# Results for films with (110) faces: mean nearest-neighbour distance and surface energy

Here are the mean nearest-neighbour distance and surface energy of 10 films with (110) faces. None of these values is taken from experiment: each comes from my own SevenNet-0+D3(BJ) calculation in SevenNet 0.13.0.

| crystal | crystal structure | film | mean nearest-neighbour distance (Å) | surface energy (J/m²) |
|---|---|---|---|---|
| SrB6(110) | Pm-3m | 11.8 Å | 1.880 | 2.63 |
| TiO2(110) | P4_2/mnm | 9.7 Å | 1.895 | 1.06 |
| InAlN2(110) | I-42d | 6.7 Å | 1.909 | 2.00 |
| SrO(110) | rock salt | 7.2 Å | 2.385 | 1.26 |
| SnS2(110) | Pa-3 | 6.8 Å | 2.410 | 0.18 |
| AlAs(110) | zinc blende | 12.2 Å | 2.436 | 0.85 |
| MgSnP2(110) | I-42d | 4.2 Å | 2.465 | 0.72 |
| InP(110) | zinc blende | 8.4 Å | 2.524 | 0.74 |
| GaSb(110) | zinc blende | 10.7 Å | 2.642 | 0.59 |
| CsF(110) | rock salt | 6.3 Å | 2.966 | 0.41 |

Crystals with a higher surface energy mostly have a smaller mean nearest-neighbour distance. One counterexample is InP(110) compared with SnS2(110). Its surface energy is higher (0.74 J/m² versus 0.18 J/m²), while its mean nearest-neighbour distance is larger (2.524 Å versus 2.410 Å). Among these crystals, the surface energy of SrB6(110) is highest, at 2.63 J/m², while that of SnS2(110) is lowest, at 0.18 J/m².